For 10 films that contain rhodium, the work function and surface energy below were calculated with PBEsol using VASP.

| crystal | crystal structure | film | work function (eV) | surface energy (J/m²) |
|---|---|---|---|---|
| RhF3(11-20) | R-3c | 7.3 Å | 6.90 | 1.22 |
| Co2Rh(001) | Immm | 3.8 Å | 4.42 | 2.66 |
| RhMo(11-20) | WC type | 5.5 Å | 4.45 | 2.94 |
| RhGe(001) | P2_13 | 4.8 Å | 4.57 | 1.31 |
| Rh2SiGe(010) | Pmc2_1 | 12.9 Å | 4.64 | 2.41 |
| Li4RhH4(001) | I4/m | 6.0 Å | 3.21 | 0.73 |
| CoRh(001) | C2/m | 4.3 Å | 4.93 | 2.74 |
| Rh3Te4(001) | C2/m | 5.9 Å | 4.84 | 1.22 |
| Al2RhIr(110) | P4/mmm | 6.3 Å | 4.97 | 2.19 |
| RhAsTe(001) | P2_13 | 9.2 Å | 4.82 | 1.04 |

The work function and the surface energy show no clear relation in this table. The surface energy ranges from 0.73 J/m² for Li4RhH4(001) to 2.94 J/m² for RhMo(11-20). RhGe(001) and Rh2SiGe(010) have nearly the same work function (4.57 eV and 4.64 eV) but clearly different surface energy (1.31 J/m² and 2.41 J/m²).